**Calculated effective electron mass and effective hole mass of crystals that contain zinc**

I've put the effective electron mass and effective hole mass of 14 crystals that contain zinc into the table below. The figures come from PBEsol calculations run in SIESTA 5.4.2. The crystal structures themselves come from an earlier relaxation with PBE. Unlike the other values, the mean atomic mass does not depend on the calculations, only on the formula.

```
crystal            electron mass (mₑ)  mean atomic mass (u)  hole mass (mₑ)
CaZnPt3O8 (R3m)                   1.2                  63.0             3.6
MgZn3Si4N8 (R-3m)                 0.4                  27.8             0.7
Mg3ZnSi4N8 (R-3m)                 0.4                  22.7             0.9
Sc2Zn2CdO6 (R3m)                  0.4                  39.0             0.8
Mg5ZnO6 (P31m)                    0.3                  23.6             1.0
ScZnGaO4 (Imma)                   0.3                  34.9             1.3
Cs6ZnSe4 (P6_3mc)                 0.3                 107.2             1.7
Cs5KZnSe4 (Cc)                    0.3                  98.6             1.5
MgZnO2 (R-3m)                     0.3                  30.4             1.2
ZnSiN2 (P3m1)                     0.2                  30.4             0.6
Zn8TeSe3S4 (Pm)                   0.1                  63.5             0.3
Zn7HgSe4S4 (Pm)                   0.1                  68.9             0.3
ZnCd7TeSe3S4 (Pm)                 0.1                  84.1             0.2
ZnCdTe2 (Pmm2)                    0.1                 108.2             0.2
```

On the whole, crystals with a larger effective hole mass also have a larger effective electron mass, though not without exceptions. The trend breaks down for ScZnGaO4 and MgZn3Si4N8. Although ScZnGaO4 has the larger effective hole mass of the two (1.3 mₑ and 0.7 mₑ), its effective electron mass is smaller than that of MgZn3Si4N8 (0.3 mₑ and 0.4 mₑ). Split the table into the 3 crystals that contain tellurium and the rest, and the mean effective hole mass is 0.2 mₑ in the first group and 1.2 mₑ in the second.